We calculated the lattice parameters a of 9 crystals of space group I4/mcm that contain platinum with r2SCAN in the unnamed plane-wave code, and the table collects the results. The formula alone fixes the mean atomic mass, so this column is not a calculated result.

| crystal | a (Å) | mean atomic mass (u) |
|---|---|---|
| PtPb2 | 6.998 | 203 |
| Tl2Pt | 6.944 | 201 |
| Pt3Ge | 5.532 | 164 |
| GaPt3 | 5.497 | 164 |
| AlPt3 | 5.471 | 153 |
| In2Pt | 6.654 | 142 |
| Al2Pt | 6.038 | 83 |
| Mg2Pt | 6.313 | 81 |
| Al5Pt | 6.367 | 55 |

Among these crystals, AlPt3 has the smallest lattice parameter a, 5.471 Å, while that of PtPb2 is largest, 6.998 Å. The lattice parameter a and the mean atomic mass vary here without a clear connection.